The table lists substitution energy, distance to the site's neighbours and change in volume per atom for 10 selenium-doped crystals, calculated with MACE-MPA-0 in MACE.

| crystal | crystal structure | defect | substitution energy (eV) | mean distance to neighbours (Å) | change in volume (%) |
|---|---|---|---|---|---|
| Na2CuP | Cmcm | Se-doped, cell of 32 atoms | −0.8 | 2.41 | 0.0 |
| AlGa2As3 | P3m1 | Se-doped, cell of 24 atoms | −0.2 | 2.58 | −0.2 |
| In5As4P | R3m | Se-doped, cell of 30 atoms | −0.2 | 2.78 | 0.4 |
| B6As | R-3m | Se-doped, cell of 28 atoms | −0.2 | 2.04 | −0.4 |
| ZnS | P6_3mc | Se-doped, cell of 48 atoms | 0.3 | 2.45 | 0.7 |
| LiFeP | P4/nmm | Se-doped, cell of 24 atoms | 0.4 | 2.34 | 0.9 |
| Ge3N4 | P6_3/m | Se-doped, cell of 28 atoms | 2.3 | 2.38 | 3.7 |
| Ga3AlN4 | P3m1 | Se-doped, cell of 32 atoms | 2.7 | 2.30 | 4.6 |
| RuO2 | P4_2/mnm | Se-doped, cell of 24 atoms | 3.0 | 2.27 | 4.1 |
| La2CuO4 | I4/mmm | Se-doped, cell of 35 atoms | 4.9 | 2.76 | 3.6 |

A higher substitution energy is mostly found in crystals whose change in volume per atom is larger. An exception: Se-doped Na2CuP has a larger change in volume per atom than Se-doped B6As (0.0 % against −0.4 %), while its substitution energy is lower (−0.8 eV against −0.2 eV). Of all crystals here, Se-doped Ga3AlN4 has the largest change in volume per atom and Se-doped B6As the smallest. The defects are neutral. Their energies refer to atoms exchanged with the pure elements.